Listed below are the work function and surface energy of 17 films that contain aluminium, each of them calculated at the PBE level with GPAW 26.7.0.

```
crystal           crystal structure    film  work function (eV)  surface energy (J/m²)
Sc4AlN5(100)                   C2/m   9.1 Å                3.38                    3.3
AlRu(110)                 CsCl type   8.5 Å                4.68                    2.2
ZrAlNi(10-10)                 P-62m  17.9 Å                3.70                    2.1
Al2Ru(110)                   I4/mmm   4.5 Å                4.49                    1.7
Al3CoNiAg(11-20)               P3m1   4.2 Å                4.59                    1.3
TiAlPdAs(100)                Pmn2_1   9.0 Å                4.14                    1.3
AlNiCu(110)            half-Heusler   5.9 Å                4.44                    1.2
Al2CuAg2(001)                  Immm   6.8 Å                4.32                    1.2
Al2Cu(101)                   I4/mcm   3.8 Å                4.44                    1.1
CeAl2Ga2(100)                I4/mmm   4.2 Å                4.16                    1.0
Al3InCu2(110)                  Fmm2   4.3 Å                4.33                    0.9
Al5In(010)                     C2/m  13.6 Å                4.26                    0.9
Al5Ag(100)                     C2/m   7.1 Å                4.03                    0.8
LiAl(110)                     Fd-3m  15.7 Å                4.02                    0.7
Al3In(110)                     Pmmm   7.2 Å                4.05                    0.5
Al5GaAs6(100)                  C2/m  13.4 Å                4.71                    0.5
Al2In(10-10)              CdI2 type  10.6 Å                4.05                    0.4
```

For the crystals considered here, knowing the surface energy says little about the work function, as no consistent relation between them can be seen. Of all the crystals listed, Al5GaAs6(100) shows the largest work function (4.71 eV), while the smallest work function belongs to Sc4AlN5(100) (3.38 eV).